Below are 7 boron vacancies in crystals that contain oxygen with their maximum shift of a host atom and maximum atomic spin moment. All values are calculated: PBE, run in VASP.

```
crystal     crystal structure                       defect  max. shift of a host atom (Å)  max. spin moment of an atom (μB)
FeBO3                    R-3c  B vacancy, cell of 39 atoms                           0.31                              3.87
LiGeBO4                   I-4  B vacancy, cell of 34 atoms                           0.18                              0.54
BAsO4                     I-4  B vacancy, cell of 29 atoms                           0.73                              0.39
GaBO3                    R-3c  B vacancy, cell of 39 atoms                           0.06                              0.70
KBe2BO3F2                 R32  B vacancy, cell of 35 atoms                           0.10                              0.71
RbBe2BO3F2                R32  B vacancy, cell of 35 atoms                           0.12                              0.71
CsBe2BO3F2                R32  B vacancy, cell of 35 atoms                           0.13                              0.71
```

Sorting by maximum atomic spin moment gives no clear order in the maximum shift of a host atom.